## Degree of spin polarisation near the Fermi level, density of states near the Fermi level and net spin moment per atom of crystals that contain iron

The table lists degree of spin polarisation near the Fermi level, density of states near the Fermi level and net spin moment per atom for 14 crystals that contain iron, calculated with revPBE in GPAW. The structures used here were relaxed with PBE in advance. Mean atomic masses follow from the formulas, not from the calculations.

| crystal | degree of spin polarisation (%) | DOS within 0.2 eV of the Fermi level (states/eV per atom) | mean atomic mass (u) | net moment per atom (μB) |
|---|---|---|---|---|
| Fe6CoPt (P4/mmm) | 46.37 | 0.61 | 73.64 | 2.3 |
| Fe3Pd (Cu3Au type) | 74.08 | 1.15 | 68.49 | 2.1 |
| MnFeCo2 (Cmm2) | 11.61 | 1.27 | 57.16 | 1.9 |
| Fe2Ni (I4/mmm) | 39.99 | 0.80 | 56.79 | 1.9 |
| Fe6SnAs (P-6m2) | 11.14 | 0.59 | 66.09 | 1.8 |
| FeNi (P4/mmm) | 45.61 | 0.63 | 57.27 | 1.6 |
| InFe2Co (P4/mmm) | 60.64 | 0.81 | 71.36 | 1.6 |
| GaFe2Co (P4/mmm) | 75.04 | 0.72 | 60.09 | 1.5 |
| AlFe2Co (P4/mmm) | 69.04 | 0.81 | 49.40 | 1.5 |
| MnFe3B4 (Pm) | 63.62 | 0.60 | 33.21 | 0.7 |
| Fe3CoB4 (Pm) | 70.76 | 0.68 | 33.71 | 0.4 |
| Ba2TaFeO6 (P4/mmm) | 59.02 | 0.23 | 60.74 | 0.4 |
| Li4FeCuO4 (P2/m) | 28.40 | 0.42 | 21.11 | 0.2 |
| FeCoB2 (Amm2) | 33.04 | 0.62 | 34.10 | 0.2 |

GaFe2Co and Ba2TaFeO6 have nearly the same mean atomic mass (60.09 u and 60.74 u) but a clearly different net spin moment per atom (1.5 μB and 0.4 μB). A higher mean atomic mass tends to go with a larger net spin moment per atom, with some exceptions. Compared with Fe2Ni, Ba2TaFeO6 has the higher mean atomic mass (60.74 u against 56.79 u), yet its net spin moment per atom of 0.4 μB is smaller than the 1.9 μB of Fe2Ni. Likewise, InFe2Co has a higher mean atomic mass than MnFeCo2 (71.36 u against 57.16 u), and its net spin moment per atom (1.6 μB) is nonetheless smaller than that of MnFeCo2 (1.9 μB).